# Volume per atom and band gap of crystals of space group Imm2

The table below lists the volume per atom and band gap of 11 crystals of space group Imm2, calculated with r2SCAN+D3(BJ) in VASP. The mean atomic mass is not a calculated result. It follows directly from the chemical formula.

```
crystal	volume per atom (Å³)	mean atomic mass (u)	band gap (eV)
Ga3Sb2P	25.310	81	0.5
Ta3NbSe8	22.284	106	0.0
TaNb3Se8	22.259	91	0.0
Ga3As2P	21.573	65	1.5
Na2Bi2SO3	19.653	68	1.9
WSeS	19.282	98	1.1
Ta3NbS8	19.224	74	0.0
TaNb3S8	19.145	60	0.0
AgS2N	17.717	46	0.0
NaLiC2	14.723	13	3.8
ScB3N4	10.527	17	0.0
```

Of all the crystals in the table, Ga3Sb2P has the largest volume per atom (25.310 Å³) and ScB3N4 has the smallest volume per atom (10.527 Å³). Crystals with a larger volume per atom tend to have a higher mean atomic mass as well, though not without exceptions. Compare Ga3Sb2P and WSeS. The volume per atom of Ga3Sb2P (25.310 Å³) is larger than that of WSeS (19.282 Å³), but the mean atomic mass of Ga3Sb2P (81 u) is lower than that of WSeS (98 u). With almost equal volume per atom, 19.282 Å³ for WSeS and 19.145 Å³ for TaNb3S8, the two crystals still differ clearly in mean atomic mass: 98 u and 60 u.